What follows is a table of 13 crystals of three elements. For each, the volume per atom, density of states near the Fermi level and density come from calculations with HSEsol, carried out in the unnamed plane-wave code.

\begin{tabular}{lrrrr}
\hline
crystal & structure & volume per atom (Å³) & DOS within 0.2 eV of the Fermi level (states/eV per atom) & density (g/cm³) \\
\hline
Cr2AlN & P6\_3/mmc & 11.504 & 0.3 & 5.23 \\
Zr2AlSi2 & Immm & 16.773 & 0.4 & 5.26 \\
Ti2CN & Pnnm & 9.505 & 0.3 & 5.32 \\
V2AlN & P6\_3/mmc & 11.074 & 0.4 & 5.36 \\
Y3ZnN & Pm-3m & 21.178 & 0.6 & 5.43 \\
Zr4CN2 & I-4m2 & 13.778 & 0.5 & 6.97 \\
Zr2CN & Pnnm & 12.187 & 0.2 & 7.10 \\
Nb4CN2 & I-4m2 & 11.725 & 0.4 & 8.33 \\
GaMo2C & P6\_3/mmc & 12.805 & 0.4 & 8.87 \\
Zn2Ni6C & Fm-3m & 10.211 & 0.1 & 8.94 \\
MgScAu2 & Heusler & 18.004 & 0.4 & 10.68 \\
PdPtSi & half-Heusler & 14.905 & 0.4 & 12.24 \\
Hf2CN & Pnnm & 11.835 & 0.2 & 13.44 \\
\hline
\end{tabular}

The volume per atom does not appear to follow the density in any clear way for this set of crystals. The relation behind all of this is straightforward: density is mean atomic mass divided by volume per atom. If mass is expressed in u and volume in Å³, multiplying by 1.6605 gives g/cm³. Of the crystals in the table, 3 contain aluminium. Their mean density is 5.28 g/cm³, against 8.73 g/cm³ for the others. Along Ti2CN 5.32 g/cm³, Zr2CN 7.10 g/cm³, Hf2CN 13.44 g/cm³, which differ only in one element taken from successive rows of the same group, the density increases throughout.